For 11 crystals that contain oxygen, we calculated the band gaps with HSE03, running the unnamed code. Here is what came out. All geometries come from an earlier relaxation with PBE+D3(BJ). The mean atomic mass is not a calculated result. It follows directly from the formula.

```
crystal    structure  band gap (eV)  mean atomic mass (u)
SnPbO2          P4mm          0.967                 89.48
W3MoS4O4          Cm          1.165                 69.98
W3MoS6O2          Cm          1.240                 72.65
W3MoS2O6          Cm          1.248                 67.30
PbO           P4/nmm          1.806                111.60
V2O5            Pmmn          3.026                 25.98
Ta2Mo2O11       R-3m          3.744                 48.65
LaY3I4O4        I4mm          4.215                 81.44
YIO           P4/nmm          4.223                 77.27
La3YI4O4        I4mm          4.372                 89.77
LaYI2O2         Imma          4.379                 85.60
```

As far as this table goes, the mean atomic mass and the band gap look unrelated. The band gap is largest for LaYI2O2 and smallest for SnPbO2, with values of 4.379 eV and 0.967 eV. With a mean atomic mass of 89.48 u for SnPbO2 and 89.77 u for La3YI4O4, the two are close, yet the band gap is 0.967 eV for SnPbO2 and 4.372 eV for La3YI4O4.